The table below lists the Fermi velocity and maximum atomic spin moment of 9 crystals of space group P-3m1, calculated with PBE in FLEUR MaX-R8.1. No calculation was needed for the mean atomic mass, which is obtained from the formula.

```json
[
  {"crystal": "TiSn", "mean atomic mass (u)": 83, "mean Fermi velocity (×10⁵ m/s)": 2.555, "max. spin moment of an atom (μB)": 0.9},
  {"crystal": "FeCoNi2", "mean atomic mass (u)": 58, "mean Fermi velocity (×10⁵ m/s)": 2.856, "max. spin moment of an atom (μB)": 2.5},
  {"crystal": "FeNi2Pt", "mean atomic mass (u)": 92, "mean Fermi velocity (×10⁵ m/s)": 2.886, "max. spin moment of an atom (μB)": 2.8},
  {"crystal": "MnCrAs2", "mean atomic mass (u)": 64, "mean Fermi velocity (×10⁵ m/s)": 3.611, "max. spin moment of an atom (μB)": 2.8},
  {"crystal": "CrAuSe2", "mean atomic mass (u)": 102, "mean Fermi velocity (×10⁵ m/s)": 3.855, "max. spin moment of an atom (μB)": 3.0},
  {"crystal": "MnCrBi2", "mean atomic mass (u)": 131, "mean Fermi velocity (×10⁵ m/s)": 5.127, "max. spin moment of an atom (μB)": 3.6},
  {"crystal": "MnFeTe2", "mean atomic mass (u)": 91, "mean Fermi velocity (×10⁵ m/s)": 3.596, "max. spin moment of an atom (μB)": 3.6},
  {"crystal": "MnCoTe2", "mean atomic mass (u)": 92, "mean Fermi velocity (×10⁵ m/s)": 3.035, "max. spin moment of an atom (μB)": 3.7},
  {"crystal": "MnCdTe2", "mean atomic mass (u)": 106, "mean Fermi velocity (×10⁵ m/s)": 3.656, "max. spin moment of an atom (μB)": 4.3}
]
```

MnCrBi2 has the highest Fermi velocity in the table, at 5.127 ×10⁵ m/s, whereas the lowest Fermi velocity belongs to TiSn, at 2.555 ×10⁵ m/s. The Fermi velocity and the mean atomic mass broadly move together. A crystal with a higher Fermi velocity will usually have a higher mean atomic mass, though not always. The trend does not hold everywhere. Compare MnCrAs2 and FeNi2Pt, with a Fermi velocity of 3.611 ×10⁵ m/s and 2.886 ×10⁵ m/s respectively. Although MnCrAs2 has the higher Fermi velocity, its mean atomic mass of 64 u is lower than the 92 u found for FeNi2Pt. The mean Fermi velocity is 4.198 ×10⁵ m/s among the 3 crystals that contain chromium and 3.097 ×10⁵ m/s among the remainder. The Fermi velocity hardly distinguishes MnCrAs2 from MnCdTe2, with 3.611 ×10⁵ m/s against 3.656 ×10⁵ m/s. The mean atomic mass, by contrast, is 64 u for MnCrAs2 and 106 u for MnCdTe2.